Using the unnamed code and PBE, we calculated the density of states near the Fermi level and surface energy for 12 films with (110) faces, and the table shows the results.

| crystal | crystal structure | film | DOS within 0.2 eV of the Fermi level (states/eV per atom) | surface energy (J/m²) |
|---|---|---|---|---|
| Fe4Ni(110) | I4/m | 4.5 Å | 1.3 | 2.6 |
| Fe4Co(110) | I4/m | 9.0 Å | 0.8 | 2.6 |
| CoPt(110) | P4/mmm | 9.5 Å | 1.4 | 2.2 |
| NiPt(110) | P4/mmm | 5.8 Å | 1.8 | 2.1 |
| Al5CoNi4(110) | P4/m | 13.7 Å | 0.6 | 2.1 |
| HfTiSi2(110) | Pmc2_1 | 9.0 Å | 0.8 | 2.1 |
| TiH2(110) | fluorite | 10.9 Å | 0.5 | 1.6 |
| TiTaC2(110) | P4/mmm | 6.6 Å | 0.3 | 1.5 |
| TiCo2Hg(110) | Heusler | 4.3 Å | 1.1 | 1.4 |
| AlCu3(110) | Fm-3m | 8.3 Å | 0.4 | 1.4 |
| IrWO5(110) | Amm2 | 4.1 Å | 0.4 | 0.8 |
| In(110) | I4/mmm | 14.6 Å | 0.4 | 0.3 |

There is a clear tendency here for a higher surface energy to come with a higher density of states near the Fermi level. Not every crystal fits. Fe4Co(110) has a surface energy of 2.6 J/m² and NiPt(110) one of 2.1 J/m², so the surface energy of Fe4Co(110) is higher. Yet the density of states near the Fermi level of Fe4Co(110) is lower: 0.8 states/eV per atom against 1.8 states/eV per atom. Split the table in two. The 3 crystals that contain nickel average 2.3 J/m² in surface energy, the others 1.5 J/m².